Below are the density of states near the Fermi level and work function of 8 films with (100) faces. None of these numbers comes from experiment. They were all calculated in the unnamed plane-wave code at the HSEsol level. Keep in mind where the structures come from. They were relaxed earlier with r2SCAN.

```
crystal	crystal structure	film	DOS within 0.2 eV of the Fermi level (states/eV per atom)	work function (eV)
CrAl(100)	P4/nmm	11.9 Å	0.4	4.272
Nb2Ni(100)	I4/mcm	6.2 Å	0.9	3.547
Ti2In5(100)	P4/mbm	9.9 Å	0.6	3.973
Ca2CuO3(100)	Immm	4.8 Å	0.3	3.530
BaPt4Si4(100)	I4/m	16.9 Å	0.2	4.211
InSnBi(100)	I4mm	3.6 Å	0.5	4.102
Ta2Ni3(100)	P4/nmm	4.7 Å	0.7	4.313
Nb8In(100)	I4/mmm	19.7 Å	0.8	3.914
```

Now compare density of states near the Fermi level and work function. In this table there is no clear relation between them. Start with the extremes. Nb2Ni(100) has the highest density of states near the Fermi level in the table, at 0.9 states/eV per atom. BaPt4Si4(100) has the lowest, at 0.2 states/eV per atom.